The table below lists the maximum zone-centre phonon frequency without LO shift and lattice parameter c of 12 crystals with the wurtzite structure, all calculated with PBE+D3 in CP2K.

```
crystal,"max. phonon at Γ, no LO shift (cm⁻¹)",c (Å)
HgTe,136,7.645
CdTe,146,7.611
InSb,174,7.656
InAs,208,7.141
GaSb,230,7.193
CdS,291,6.799
AlSb,321,7.199
LiBr,358,6.594
AlAs,358,6.621
LiCl,391,6.168
LiF,545,4.787
InN,552,5.787
```

InN has the highest maximum zone-centre phonon frequency without LO shift in the table at 552 cm⁻¹, and HgTe the lowest at 136 cm⁻¹. On the whole, maximum zone-centre phonon frequency without LO shift goes down as lattice parameter c goes up: where the lattice parameter c is larger, the maximum zone-centre phonon frequency without LO shift tends to be lower. AlSb and InAs go against this. AlSb has the larger lattice parameter c of the two (7.199 Å against 7.141 Å), yet its maximum zone-centre phonon frequency without LO shift is higher: 321 cm⁻¹ against 208 cm⁻¹. Down one group: LiF 545 cm⁻¹, LiCl 391 cm⁻¹, LiBr 358 cm⁻¹. The maximum zone-centre phonon frequency without LO shift decreases at each step. 3 of the crystals contain lithium. Their maximum zone-centre phonon frequency without LO shift averages 431 cm⁻¹, while the others come to 268 cm⁻¹.